Films with (110) faces and their ionisation energy, minimum direct gap, surface energy and electron affinity

We consider 9 films with (110) faces. Their ionisation energy, minimum direct gap, surface energy and electron affinity were calculated with CP2K 2026.2 at the PBE+D3(BJ) level and are listed below.

```
crystal       crystal structure    film  ionisation energy (eV)  minimum direct gap (eV)  surface energy (J/m²)  electron affinity (eV)
InAs(110)           zinc blende  10.8 Å                   4.832                     0.60                    0.7                    4.23
Hg2TeSe(110)             Pmc2_1   3.9 Å                   5.181                     0.98                    0.2                    4.20
InP(110)            zinc blende   6.3 Å                   5.287                     1.17                    0.8                    4.57
ZnCdTe2(110)              I-42d  11.1 Å                   5.181                     1.59                    0.4                    3.59
AlAs(110)           zinc blende   4.1 Å                   5.483                     2.16                    0.8                    3.61
RbKIBr(110)              P4/mmm   3.5 Å                   5.628                     4.03                    0.2                    1.60
SiO2(110)                rutile   5.9 Å                   8.256                     4.03                    1.3                    4.23
CaHF(110)          half-Heusler   9.5 Å                   4.883                     4.44                    0.8                    0.65
KF(110)               rock salt   3.8 Å                   5.811                     4.79                    0.5                    1.02
```

The largest electron affinity is found for InP(110) and the smallest for CaHF(110). As the minimum direct gap increases, the electron affinity mostly decreases. Not every pair follows this pattern. For SiO2(110) the minimum direct gap is 4.03 eV and for ZnCdTe2(110) it is 1.59 eV, so SiO2(110) has the larger minimum direct gap, yet the electron affinity of SiO2(110), 4.23 eV, is larger than the 3.59 eV of ZnCdTe2(110).